## Calculated densities of states near the Fermi level of crystals of two elements

For 13 crystals of two elements, the table gives the densities of states near the Fermi level. The calculations used PBEsol as implemented in CP2K. All structures were first relaxed with r2SCAN. The column for mean atomic mass is derived from the formula alone.

```json
[
  {"crystal": "NaGa4", "structure": "I4/mmm", "DOS within 0.2 eV of the Fermi level (states/eV per atom)": 0.203, "mean atomic mass (u)": 60.4},
  {"crystal": "Al3Co", "structure": "P6_3/mmc", "DOS within 0.2 eV of the Fermi level (states/eV per atom)": 0.204, "mean atomic mass (u)": 35.0},
  {"crystal": "Fe3As", "structure": "P6_3/mmc", "DOS within 0.2 eV of the Fermi level (states/eV per atom)": 0.588, "mean atomic mass (u)": 60.6},
  {"crystal": "Hf3Sb2", "structure": "R-3m", "DOS within 0.2 eV of the Fermi level (states/eV per atom)": 0.738, "mean atomic mass (u)": 155.8},
  {"crystal": "TaW", "structure": "P2/m", "DOS within 0.2 eV of the Fermi level (states/eV per atom)": 0.751, "mean atomic mass (u)": 182.4},
  {"crystal": "InPt3", "structure": "Cu3Au type", "DOS within 0.2 eV of the Fermi level (states/eV per atom)": 0.766, "mean atomic mass (u)": 175.0},
  {"crystal": "Hf2Ni", "structure": "I4/mcm", "DOS within 0.2 eV of the Fermi level (states/eV per atom)": 0.947, "mean atomic mass (u)": 138.6},
  {"crystal": "Nb5W2", "structure": "I4/mmm", "DOS within 0.2 eV of the Fermi level (states/eV per atom)": 0.953, "mean atomic mass (u)": 118.9},
  {"crystal": "NiMo2", "structure": "I4/mcm", "DOS within 0.2 eV of the Fermi level (states/eV per atom)": 1.033, "mean atomic mass (u)": 83.5},
  {"crystal": "PtRu2", "structure": "P-62m", "DOS within 0.2 eV of the Fermi level (states/eV per atom)": 1.184, "mean atomic mass (u)": 132.4},
  {"crystal": "Ni2Ir7", "structure": "P-31m", "DOS within 0.2 eV of the Fermi level (states/eV per atom)": 1.247, "mean atomic mass (u)": 162.5},
  {"crystal": "Ti9Nb", "structure": "P-6m2", "DOS within 0.2 eV of the Fermi level (states/eV per atom)": 1.277, "mean atomic mass (u)": 52.4},
  {"crystal": "KN3", "structure": "I4/mcm", "DOS within 0.2 eV of the Fermi level (states/eV per atom)": 2.017, "mean atomic mass (u)": 20.3}
]
```

The mean atomic mass and the density of states near the Fermi level show no clear relation in this table. KN3 has the highest density of states near the Fermi level, at 2.017 states/eV per atom, and NaGa4 the lowest, at 0.203 states/eV per atom.